Using the unnamed code, HSE06 calculations were carried out for 7 point defects in crystals that contain nitrogen. The table holds their calculated gap between filled and empty levels and maximum atomic spin moment. The calculations used structures relaxed beforehand with r2SCAN.

| crystal | crystal structure | defect | gap between filled and empty levels (eV) | max. spin moment of an atom (μB) |
|---|---|---|---|---|
| AlBN2 | Pmc2_1 | Si-doped, cell of 64 atoms | 1.90 | 0.074 |
| Ga4P3N | P-4m2 | P interstitial, cell of 33 atoms | 1.00 | 0.102 |
| SiGe3Sn2N8 | R3m | Sn vacancy (4-fold site), cell of 27 atoms | 0.00 | 0.693 |
| Al2Ga3InN6 | Cm | 25% Mn | 1.36 | 3.326 |
| Ge3N4 | P6_3/m | Li-doped, cell of 42 atoms | 1.11 | 0.651 |
| Ba3ZnN2O | P4/mmm | Si-doped, cell of 28 atoms | 0.00 | 0.197 |
| ZnGeN2 | Pna2_1 | Ag-doped, cell of 32 atoms | 0.53 | 0.305 |

Sorting by the gap between filled and empty levels did not bring the maximum atomic spin moment into any clear order here.